For 16 crystals that contain tin, the band gaps were calculated with r2SCAN, using GPAW, and are listed in the table. These calculations start from structures that had already been relaxed with LDA. Unlike the other columns, the mean atomic mass is taken from the formula, not calculated.

\begin{tabular}{lrr}
\hline
crystal & band gap (eV) & mean atomic mass (u) \\
\hline
Li8SnO6 (P6\_3cm) & 3.132 & 18.0 \\
Ge5SnN8 (R-3m) & 1.964 & 42.4 \\
SrCaSn2O6 (Imm2) & 3.122 & 46.1 \\
SnO2 (I4\_1/amd) & 2.509 & 50.2 \\
Ba2ZrSnO6 (Fm-3m) & 5.059 & 58.1 \\
SnS2 (I-42d) & 2.080 & 60.9 \\
Si2Ge9Sn (Cm) & 0.394 & 69.0 \\
Si4GeSn5 (Imm2) & 0.641 & 77.9 \\
GeSn2C (R3m) & 0.000 & 80.5 \\
CoSn (P6/mmm) & 0.000 & 88.8 \\
GeSn (zinc blende) & 0.000 & 95.7 \\
GeSn (NiAs type) & 0.000 & 95.7 \\
GeSn (wurtzite) & 0.000 & 95.7 \\
GeSnTe2 (Cm) & 0.231 & 111.6 \\
Sn3PbTe2Se2 (I4/mmm) & 0.000 & 122.1 \\
SnPbTeSe (P4/mmm) & 0.000 & 133.1 \\
\hline
\end{tabular}

On the whole, the band gap and the mean atomic mass move in opposite directions: a larger band gap mostly goes with a lower mean atomic mass. For GeSnTe2 and GeSn2C, the relation is reversed. The band gap of GeSnTe2 is larger (0.231 eV against 0.000 eV), but its mean atomic mass is higher (111.6 u against 80.5 u).

A further case is Ba2ZrSnO6 compared with Ge5SnN8. Although Ba2ZrSnO6 has the larger band gap (5.059 eV versus 1.964 eV), its mean atomic mass is higher, at 58.1 u versus 42.4 u. The mean band gap is 3.455 eV among the 4 crystals that contain oxygen and 0.443 eV among those that do not.